# Maximum atomic spin moment, defect formation energy and maximum gap near the Fermi level for a set of point defects in crystals that contain phosphorus

This entry covers 11 point defects in crystals that contain phosphorus. Their maximum atomic spin moment, defect formation energy and maximum gap near the Fermi level were calculated with PBEsol, using GPAW.

| crystal | crystal structure | defect | max. spin moment of an atom (μB) | defect formation energy (eV) | max. gap near the Fermi level (eV) |
|---|---|---|---|---|---|
| Al4As3P | P-43m | As interstitial, cell of 65 atoms | 0.220 | 3.2 | 0.215 |
| Al3AsP2 | C222 | As-on-Al antisite (next to 2 As and 2 P), cell of 24 atoms | 0.008 | 2.4 | 0.275 |
| Al2AsP | P-4m2 | As vacancy, cell of 31 atoms | 0.041 | 3.6 | 0.289 |
| AlInAsP | Pmm2 | As vacancy, cell of 31 atoms | 0.055 | 2.9 | 0.315 |
| GaP | R-3m | Ga-on-P antisite, cell of 28 atoms | 0.000 | 1.3 | 0.363 |
| TiP2S6 | Fdd2 | P-on-S antisite (site 2 of 3), cell of 36 atoms | 0.235 | 2.1 | 0.559 |
| B12AsP | R3m | B vacancy (site 3 of 4), cell of 55 atoms | 0.055 | 5.1 | 0.768 |
| Li5TiP3 | C2/c | Ti vacancy, cell of 35 atoms | 0.263 | 5.9 | 0.898 |
| Al2InAsP2 | P3m1 | Al vacancy (next to 1 As and 3 P), cell of 23 atoms | 0.088 | 4.5 | 1.190 |
| CsPH2O4 | P2_1/m | H vacancy (1-fold site), cell of 31 atoms | 0.336 | 3.1 | 4.904 |
| BPO4 | I-4 | B vacancy, cell of 29 atoms | 0.364 | 11.7 | 5.986 |

The maximum atomic spin moment ranges from 0.000 μB for the Ga-on-P antisite in GaP to 0.364 μB for the B vacancy in BPO4. The maximum atomic spin moment and the maximum gap near the Fermi level tend to rise together. Some crystals do not follow this. The As interstitial in Al4As3P and the Ga-on-P antisite in GaP do not fit the tendency. The maximum atomic spin moment is 0.220 μB for the As interstitial in Al4As3P and 0.000 μB for the Ga-on-P antisite in GaP. The maximum gap near the Fermi level is 0.215 eV for the As interstitial in Al4As3P and 0.363 eV for the Ga-on-P antisite in GaP, so the maximum gap near the Fermi level of the As interstitial in Al4As3P is smaller. Averaged over the 6 crystals that contain arsenic, the maximum atomic spin moment is 0.078 μB. Averaged over all others, it is 0.240 μB. Defect energies refer to neutral defects. The reference for added or removed atoms is the pure elements.